**Change in volume per atom, distance to the site's neighbours and maximum gap near the Fermi level of gallium-doped crystals that contain oxygen**

Using VASP at the PBE level, we obtain the change in volume per atom, distance to the site's neighbours and maximum gap near the Fermi level for 10 gallium-doped crystals that contain oxygen. The table below summarizes them.

```
crystal    crystal structure                      defect  change in volume (%)  mean distance to neighbours (Å)  max. gap near the Fermi level (eV)
ZnAl4CdO8              F-43m  Ga-doped, cell of 56 atoms                  -0.8                             1.89                               3.074
MgZnGe2O6                 R3  Ga-doped, cell of 40 atoms                   1.2                             1.98                               2.414
MgZnO2                  P3m1  Ga-doped, cell of 32 atoms                   0.8                             1.92                               1.298
Al2O3                    R3m  Ga-doped, cell of 35 atoms                   1.2                             1.90                               3.719
Be4TeO7                F-43m  Ga-doped, cell of 48 atoms                   3.8                             1.82                               1.682
Mg2ZnCdO4                R3m  Ga-doped, cell of 32 atoms                   0.8                             2.08                               1.128
Ba2TiSnO6              Fm-3m  Ga-doped, cell of 40 atoms                  -0.9                             2.08                               2.701
Mg3Zn2O5                R-3m  Ga-doped, cell of 40 atoms                   1.6                             2.09                               1.742
Mg3ZnO4                 Cmmm  Ga-doped, cell of 32 atoms                   1.7                             2.17                               2.605
ZnSiO3                   R32  Ga-doped, cell of 40 atoms                   1.7                             2.01                               2.824
```

In this table the maximum gap near the Fermi level and the distance to the site's neighbours show no clear relation.